### Bulk modulus, formation energy and Young's modulus of crystals that contain lead

The bulk modulus, formation energy and Young's modulus given below for 9 crystals that contain lead were obtained from PBE calculations performed with CP2K. The mean atomic mass listed in the table is not a calculated quantity but follows directly from the chemical formula.

| crystal | structure | bulk modulus (GPa) | mean atomic mass (u) | formation energy (eV/atom) | Young's modulus (GPa) |
|---|---|---|---|---|---|
| CsPbICl2 | P4/mmm | 19 | 107.6 | -1.4362 | 22.2 |
| CsPbI2Cl | P4/mmm | 17 | 125.9 | -1.3067 | 20.2 |
| Pb7Se3S4 | R-3m | 50 | 129.7 | -0.5608 | 75.2 |
| Pb2TeSe | R-3m | 43 | 155.2 | -0.4841 | 65.4 |
| Ca2PbH6 | P-3m1 | 38 | 32.6 | -0.2024 | 58.7 |
| LiPbP | P4_2/mmc | 36 | 81.7 | -0.1746 | 26.1 |
| CdPtPb | P4/nmm | 72 | 171.6 | -0.1426 | 44.8 |
| Nb6SiPb | Pm-3 | 165 | 99.1 | -0.0704 | 164.9 |
| GaPb4 | I4/mmm | 39 | 179.7 | 0.0208 | 20.1 |

The values of Young's modulus span the interval between 20.1 GPa, for GaPb4, and 164.9 GPa, for Nb6SiPb. On the whole, the bulk modulus tends to be higher where the Young's modulus is higher. A comparison of CsPbICl2 and GaPb4 runs against this tendency. CsPbICl2 has the higher Young's modulus of the two (22.2 GPa against 20.1 GPa), while its bulk modulus (19 GPa) is lower than that of GaPb4 (39 GPa). Another such case involves Pb2TeSe and CdPtPb. Here Pb2TeSe has the higher Young's modulus (65.4 GPa versus 44.8 GPa), whereas its bulk modulus (43 GPa) is lower than that of CdPtPb (72 GPa).